Calculations with PET-OMat-S in UPET give the longitudinal speed of sound, estimated Vickers hardness, elastic constant C13 and Poisson's ratio listed below for 8 crystals of space group I-4m2 that contain antimony.

```
crystal,longitudinal speed of sound (km/s),estimated Vickers hardness (GPa),C13 (GPa),Poisson's ratio
AlB2Sb3,4.7,4.97,54,0.30
Al2GaSbAs2,4.9,5.07,42,0.25
In3SbP2,4.0,3.62,39,0.29
Ga3SbAs2,4.3,5.02,38,0.24
AlIn2Sb2P,4.1,3.67,37,0.28
In5SbAs4,3.8,3.55,36,0.28
In5Sb3As2,3.6,3.08,32,0.29
AlIn2Sb3,3.6,3.06,31,0.28
```

In most cases, the crystals with a higher estimated Vickers hardness are also those with a higher longitudinal speed of sound. One exception concerns Ga3SbAs2 and AlB2Sb3. The estimated Vickers hardness is higher for Ga3SbAs2 (5.02 GPa) than for AlB2Sb3 (4.97 GPa), while the longitudinal speed of sound of Ga3SbAs2, at 4.3 km/s, is lower than that of AlB2Sb3, at 4.7 km/s.